**Calculated minimum direct gap, effective electron mass, volume per atom and density for crystals of space group Fm-3m**

We calculated the minimum direct gap, effective electron mass, volume per atom and density of 16 crystals of space group Fm-3m with LDA, using VASP 6.6.1, and collect the values below. Because LDA usually underestimates volumes slightly, the densities it gives tend to be slightly high.

| crystal | minimum direct gap (eV) | electron mass (mₑ) | volume per atom (Å³) | density (g/cm³) |
|---|---|---|---|---|
| CaLi6Cl8 | 5.971 | 1.2 | 17.291 | 2.3 |
| BaCaHf2O6 | 3.526 | 0.5 | 13.583 | 7.7 |
| Ba2SbPO6 | 2.931 | 0.4 | 12.812 | 6.8 |
| Li3Sb | 2.707 | 0.4 | 16.499 | 3.6 |
| MgWPb2O6 | 2.616 | 0.9 | 12.227 | 9.8 |
| K2SnCl6 | 2.064 | 0.4 | 24.987 | 3.0 |
| TaAlGe2O6 | 1.995 | 0.3 | 10.979 | 6.8 |
| NaLaSn2O6 | 1.937 | 0.2 | 12.769 | 6.4 |
| HfTiGe2O6 | 1.776 | 0.3 | 12.014 | 6.5 |
| K2SeBr6 | 1.729 | 0.3 | 28.562 | 4.1 |
| HfTiSn2O6 | 1.719 | 0.2 | 12.468 | 7.5 |
| YTaGe2O6 | 1.368 | 0.3 | 13.680 | 6.2 |
| CsTlCl3 | 1.114 | 0.2 | 31.591 | 4.7 |
| Mg2ScTaO6 | 1.089 | 0.3 | 12.206 | 5.0 |
| K3Sb | 0.980 | 0.1 | 34.478 | 2.9 |
| Na3Sb | 0.594 | 0.1 | 24.491 | 3.2 |

At the top of the minimum direct gap range stands CaLi6Cl8 with 5.971 eV. At the bottom stands Na3Sb with 0.594 eV. As the effective electron mass grows, the minimum direct gap tends to grow with it, though not in every case. Compare YTaGe2O6 and NaLaSn2O6: the effective electron mass is 0.3 mₑ for YTaGe2O6 and 0.2 mₑ for NaLaSn2O6, while the minimum direct gap is 1.368 eV and 1.937 eV. Against the tendency, the minimum direct gap of YTaGe2O6 is smaller.